# Crystals with the bcc structure compared by density and lattice parameter a

The following 17 crystals with the bcc structure were calculated with PBEsol+D3(BJ), using VASP 6.6.1. For each crystal the table shows the density and lattice parameter a.

```json
[
  {"crystal": "K", "density (g/cm³)": 1.00, "a (Å)": 5.07},
  {"crystal": "Be", "density (g/cm³)": 2.02, "a (Å)": 2.46},
  {"crystal": "Ti", "density (g/cm³)": 5.10, "a (Å)": 3.15},
  {"crystal": "I", "density (g/cm³)": 6.76, "a (Å)": 3.97},
  {"crystal": "V", "density (g/cm³)": 6.84, "a (Å)": 2.91},
  {"crystal": "Ge", "density (g/cm³)": 6.93, "a (Å)": 3.26},
  {"crystal": "Zr", "density (g/cm³)": 7.32, "a (Å)": 3.46},
  {"crystal": "Sn", "density (g/cm³)": 7.90, "a (Å)": 3.68},
  {"crystal": "Sb", "density (g/cm³)": 8.10, "a (Å)": 3.68},
  {"crystal": "Fe", "density (g/cm³)": 8.80, "a (Å)": 2.76},
  {"crystal": "Nb", "density (g/cm³)": 9.18, "a (Å)": 3.23},
  {"crystal": "Mo", "density (g/cm³)": 10.66, "a (Å)": 3.10},
  {"crystal": "Bi", "density (g/cm³)": 12.21, "a (Å)": 3.84},
  {"crystal": "Pb", "density (g/cm³)": 12.23, "a (Å)": 3.83},
  {"crystal": "Ta", "density (g/cm³)": 17.65, "a (Å)": 3.24},
  {"crystal": "W", "density (g/cm³)": 19.88, "a (Å)": 3.13},
  {"crystal": "Pt", "density (g/cm³)": 21.95, "a (Å)": 3.09}
]
```

Looking at the lattice parameter a column, the largest value is 5.07 Å for K and the smallest is 2.46 Å for Be. The lattice parameter a and the density do not appear to be related in any clear way for these crystals. Mo and W have nearly the same lattice parameter a (3.10 Å and 3.13 Å) but clearly different densities: 10.66 g/cm³ and 19.88 g/cm³.